Formation energy and volume per atom across a set of crystals of four elements

For 7 crystals of four elements, the table gives the formation energy and volume per atom obtained from MACE-MPA-0 calculations in MACE.

```
crystal      structure  formation energy (eV/atom)  volume per atom (Å³)
KMgScH6          P-6m2                       -0.20                10.246
Sc2TaNbO8         Pnc2                       -3.21                11.889
Si6GeSn2C7        Imm2                        0.33                13.151
ZrSi6Ge3C4         R3m                        0.04                14.865
SrCu4PbO4        I-4m2                       -1.12                15.357
Zr2AlRh4Sb        R-3m                       -0.82                16.810
InAgSeO     I2_12_12_1                       -0.66                21.607
```

The highest formation energy in the table belongs to Si6GeSn2C7 (0.33 eV/atom), the lowest to Sc2TaNbO8 (-3.21 eV/atom). For these crystals, knowing the volume per atom says little about the formation energy. The 3 crystals that contain oxygen have a mean formation energy of -1.66 eV/atom, the others one of -0.16 eV/atom.